**Computed effective hole mass, volume per atom, shear modulus and longitudinal speed of sound for a set of crystals that contain titanium**

We report the effective hole mass, volume per atom, shear modulus and longitudinal speed of sound of 9 crystals that contain titanium, calculated at the PBEsol level with VASP.

```
crystal                hole mass (mₑ)  volume per atom (Å³)  shear modulus (GPa)  longitudinal speed of sound (km/s)
HfTiPb2O6 (P4/mmm)                0.4                13.002                95.08                                 5.7
Hf3TiNi4Sn4 (P-43m)               0.7                17.973                81.28                                 5.0
Y4Hf3TiO14 (R-3m)                 0.7                12.435               101.64                                 6.8
TiPdSn (half-Heusler)             0.9                19.198                52.77                                 5.1
Ba2TiPbO6 (Amm2)                  1.2                14.522                66.05                                 5.3
TiCd2SnO6 (R3)                    1.2                12.437                47.05                                 5.8
TiCoP (half-Heusler)              1.4                13.040               110.97                                 7.7
HfTiSn2O8 (C2/m)                  1.7                11.791                97.70                                 7.0
HfTiSn2O8 (P-1)                   1.8                11.796                96.09                                 7.0
```

The shear modulus is highest for TiCoP, at 110.97 GPa, and lowest for TiCd2SnO6, at 47.05 GPa. On the whole, the data show a positive tendency, with a higher longitudinal speed of sound mostly found alongside a higher shear modulus.

Comparing Hf3TiNi4Sn4 with TiCd2SnO6 illustrates a departure from the trend. With a shear modulus of 81.28 GPa against 47.05 GPa, Hf3TiNi4Sn4 might be expected to follow the pattern, yet its longitudinal speed of sound of 5.0 km/s is lower than the 5.8 km/s found for TiCd2SnO6. Averaged over the 5 crystals that contain hafnium, the shear modulus is 94.36 GPa. For the other crystals the mean is 69.21 GPa.